Computed band gap, mean nearest-neighbour distance and minimum optical phonon frequency of crystals that contain lithium

We calculate the band gap, mean nearest-neighbour distance and minimum optical phonon frequency of 11 crystals that contain lithium with r2SCAN, using the unnamed code, and collect the results below.

| crystal | structure | band gap (eV) | mean nearest-neighbour distance (Å) | min. optical phonon at Γ (cm⁻¹) |
|---|---|---|---|---|
| LiAlO2 | P4_12_12 | 5.50 | 1.801 | 126 |
| LiTaO3 | R-3 | 5.00 | 1.954 | 120 |
| LiLaO2 | P6_3/mmc | 3.58 | 1.947 | 21 |
| Li2Se | antifluorite | 3.48 | 2.592 | 283 |
| Li2GaInS4 | I-4 | 3.10 | 2.346 | 102 |
| LiInO2 | I4_1/amd | 2.55 | 2.168 | 129 |
| LiTaO2 | P6_3/mmc | 2.13 | 2.114 | 55 |
| LiNbO2 | P6_3/mmc | 1.84 | 2.118 | 71 |
| LiAg3 | Cu3Au type | 0.00 | 2.859 | 104 |
| Li3Y | Fm-3m | 0.00 | 3.132 | 227 |
| LiAl3 | Cu3Au type | 0.00 | 2.828 | 225 |

In general, where the band gap is larger, the mean nearest-neighbour distance is smaller. Li2Se and LiTaO2 go the other way. Li2Se has the larger band gap, 3.48 eV against 2.13 eV, and still its mean nearest-neighbour distance is larger, 2.592 Å against 2.114 Å. Li3Y has the largest mean nearest-neighbour distance in the table, at 3.132 Å, and LiAlO2 the smallest, at 1.801 Å.